### Table of volume per atom and density for crystals of space group P3m1

Below are volume per atom and density of 13 crystals of space group P3m1, all computed with PBE+D3(BJ) using CP2K.

| crystal | volume per atom (Å³) | density (g/cm³) |
|---|---|---|
| LaLuO3 | 14.6 | 8.216 |
| AlB2SbP2 | 16.6 | 3.881 |
| AlIn2SbN2 | 18.2 | 6.177 |
| Al2InBP4 | 19.2 | 3.277 |
| Cu2AsBr | 20.2 | 5.785 |
| In2CS | 21.1 | 5.390 |
| ZnHgNCl | 21.3 | 6.156 |
| LaAgSO | 22.0 | 5.558 |
| GaInSbN | 22.0 | 6.036 |
| AlIn2SbP2 | 26.7 | 4.572 |
| Cd2SeS | 27.3 | 5.114 |
| AlIn2SbAs2 | 28.7 | 5.090 |
| MgHg5Te3Se3 | 32.2 | 7.069 |

Across these crystals, the volume per atom says little about the density. The density follows from the mean atomic mass in u divided by the volume per atom in Å³, times 1.6605 for g/cm³. Of all entries, LaLuO3 has the highest density, at 8.216 g/cm³, and Al2InBP4 the lowest, at 3.277 g/cm³.